We calculated the band gap, mean nearest-neighbour distance and density of 10 crystals of space group I-4 with PBEsol. The calculations were run in VASP, and the results are collected in the table below.

| crystal | band gap (eV) | mean nearest-neighbour distance (Å) | density (g/cm³) |
|---|---|---|---|
| Pb9C | 0.000 | 2.721 | 10.32 |
| CsLaAu4O8 | 1.287 | 2.100 | 9.50 |
| ZrHf5N8 | 1.634 | 2.038 | 8.57 |
| Hg2GeSe4 | 0.316 | 2.472 | 7.18 |
| CuAgHgSnSe4 | 0.000 | 2.481 | 6.50 |
| YNbGe2O8 | 2.872 | 1.841 | 5.98 |
| In2AgAuS4 | 0.000 | 2.483 | 5.80 |
| ZnCuAgSnSe4 | 0.000 | 2.453 | 5.77 |
| MgCo4O5 | 0.000 | 1.911 | 5.16 |
| ZnCdGe2P4 | 1.022 | 2.359 | 4.44 |

The mean nearest-neighbour distance and the band gap tend to run in opposite directions here. Where the mean nearest-neighbour distance is larger, the band gap is mostly smaller. Hg2GeSe4 and MgCo4O5 show an exception. The mean nearest-neighbour distance is larger for Hg2GeSe4 (2.472 Å, against 1.911 Å for MgCo4O5), yet the band gap of Hg2GeSe4 is larger: 0.316 eV against 0.000 eV. Of the crystals listed, 3 contain silver. Their mean band gap is 0.000 eV, while that of the others is 1.019 eV.